Calculated values of electron affinity, ionisation energy and band gap are given below for 9 films with (100) faces. All calculations used PBE0@PBE and were run in GPAW. The geometries used here are those obtained from an earlier relaxation with PBEsol.

| crystal | crystal structure | film | electron affinity (eV) | ionisation energy (eV) | band gap (eV) |
|---|---|---|---|---|---|
| GaIn2AsP2(100) | Imm2 | 8.2 Å | 3.3 | 5.8 | 2.5 |
| BaHCl(100) | – | 9 Å, Ba at the surface | 0.6 | 6.0 | 5.4 |
| Al2InAsP2(100) | Imm2 | 6.0 Å | 4.4 | 6.2 | 1.8 |
| GaAlN2(100) | P-4m2 | 14.1 Å | 2.9 | 7.0 | 4.1 |
| LiSbBr2F2(100) | Pmn2_1 | 5.9 Å | 3.0 | 7.0 | 4.0 |
| HfO2(100) | P4_2/nmc | 3.6 Å | 1.3 | 7.6 | 6.3 |
| SiGeN2O(100) | P2_1 | 19.2 Å | 2.9 | 8.2 | 5.2 |
| ZrO2(100) | P2_1/c | 5.1 Å | 3.0 | 8.9 | 5.9 |
| GeO2(100) | P4_12_12 | 10.0 Å | 4.2 | 10.1 | 5.9 |

On the whole, crystals with a higher ionisation energy also have a larger band gap. This does not hold for every pair. LiSbBr2F2(100) has the higher ionisation energy (7.0 eV against 6.0 eV for BaHCl(100)), yet its band gap is smaller: 4.0 eV against 5.4 eV. For ionisation energy, the extremes are GeO2(100) at 10.1 eV and GaIn2AsP2(100) at 5.8 eV, the former being the highest and the latter the lowest in the table. Splitting the table, the 4 crystals that contain oxygen give a mean ionisation energy of 8.7 eV and the others 6.4 eV.